Results for crystals of space group P2_1/c: band gaps

Listed here are band gaps for 12 crystals of space group P2_1/c. They were obtained from calculations with VASP at the HSEsol level. The crystal structures had been relaxed with PBEsol before these calculations. Mean atomic masses in the table are derived from the formulae, not from the calculations.

| crystal | band gap (eV) | mean atomic mass (u) |
|---|---|---|
| Sc2ZnSiO6 | 6.240 | 27.9 |
| HfO2 | 5.545 | 70.2 |
| ZrO2 | 5.156 | 41.1 |
| Ni2P2O7 | 4.877 | 26.5 |
| TiO2 | 3.665 | 26.6 |
| Pb2O3 | 1.939 | 92.5 |
| PtSeS | 1.679 | 102.0 |
| IrAs2 | 1.496 | 114.0 |
| FeSbS | 1.393 | 69.9 |
| AgSb2 | 0.702 | 117.1 |
| Ag2Te | 0.000 | 114.4 |
| CdSb4 | 0.000 | 119.9 |

For the series TiO2 3.665 eV, ZrO2 5.156 eV, HfO2 5.545 eV, in which only one element changes down its group, each step raises the band gap. Crystals with a larger band gap tend to have a lower mean atomic mass, though not in every case. A counterexample is HfO2 against TiO2: its band gap is larger (5.545 eV against 3.665 eV), but its mean atomic mass of 70.2 u is higher than the 26.6 u of TiO2. One more exception is given by Sc2ZnSiO6 and Ni2P2O7. Although the band gap of Sc2ZnSiO6 is larger (6.240 eV compared with 4.877 eV), the mean atomic mass of Sc2ZnSiO6 is higher (27.9 u compared with 26.5 u). The 6 crystals that contain oxygen have a mean band gap of 4.570 eV. For the others the mean is 0.878 eV.